### Calculated Poisson's ratio and longitudinal speed of sound of crystals of four elements

This table contains calculated Poisson's ratio and longitudinal speed of sound for 10 crystals of four elements. Method: PET-OMAD-S. Program: UPET 0.3.1.

<table>
<tr><th>crystal</th><th>structure</th><th>Poisson's ratio</th><th>longitudinal speed of sound (km/s)</th></tr>
<tr><td>Sn3Pb3Te5S</td><td>Pmmm</td><td>0.2862</td><td>3.1</td></tr>
<tr><td>CdPb3Se3S</td><td>R3m</td><td>0.3292</td><td>3.2</td></tr>
<tr><td>Mg2Cd2SeS3</td><td>Cm</td><td>0.3730</td><td>4.5</td></tr>
<tr><td>Al2In3P4N</td><td>R3m</td><td>0.3055</td><td>5.5</td></tr>
<tr><td>Zn2GeSnP4</td><td>I-4</td><td>0.2695</td><td>5.4</td></tr>
<tr><td>Al2InAsP2</td><td>Imm2</td><td>0.2884</td><td>5.6</td></tr>
<tr><td>Ga2CuPSe2</td><td>I-4m2</td><td>0.2986</td><td>4.7</td></tr>
<tr><td>Li2ZnCdAs2</td><td>P-4m2</td><td>0.2317</td><td>4.4</td></tr>
<tr><td>MgCdHgTe3</td><td>P3m1</td><td>0.3803</td><td>2.9</td></tr>
<tr><td>AlGa2InSb4</td><td>Pm</td><td>0.2751</td><td>3.9</td></tr>
</table>

Between Poisson's ratio and longitudinal speed of sound there is no evident correlation here.